## Mean nearest-neighbour distance, density and elastic constant C33 calculated for crystals that contain gallium

We report here the mean nearest-neighbour distance, density and elastic constant C33 of 11 crystals that contain gallium, as calculated at the MACE-MPA-0+D3(BJ) level in MACE 0.3.16.

```
crystal	structure	mean nearest-neighbour distance (Å)	density (g/cm³)	C33 (GPa)
GaAlP2	P3m1	2.36	3.237	192.81
Al2GaInS6	R3	2.39	3.892	154.49
Al6GaSb7	R3m	2.66	4.449	107.12
Sc2GaInO6	P-6m2	2.04	5.046	230.57
AlGaSe3	R32	2.51	5.344	128.11
GaInAs2	P-4m2	2.53	5.370	83.77
Ga2In2Sb3As	R3m	2.66	5.559	94.13
ScGa2InO6	P-3m1	1.99	5.719	256.73
Zn2Ga2CdO6	R3m	2.00	6.008	269.29
GaIn5N6	P3m1	2.11	6.668	219.55
LaGaBi2O6	R3	2.13	8.061	102.20
```

The highest elastic constant C33 in the table is that of Zn2Ga2CdO6 (269.29 GPa), and the lowest is that of GaInAs2 (83.77 GPa). The mean nearest-neighbour distance broadly decreases as the elastic constant C33 increases across the table.

The comparison of Al2GaInS6 with LaGaBi2O6 runs counter to this trend. Although Al2GaInS6 has the higher elastic constant C33 of the two (154.49 GPa against 102.20 GPa), its mean nearest-neighbour distance is larger (2.39 Å against 2.13 Å). The 4 crystals that contain oxygen have a mean elastic constant C33 of 214.70 GPa, compared with 140.00 GPa for the remainder.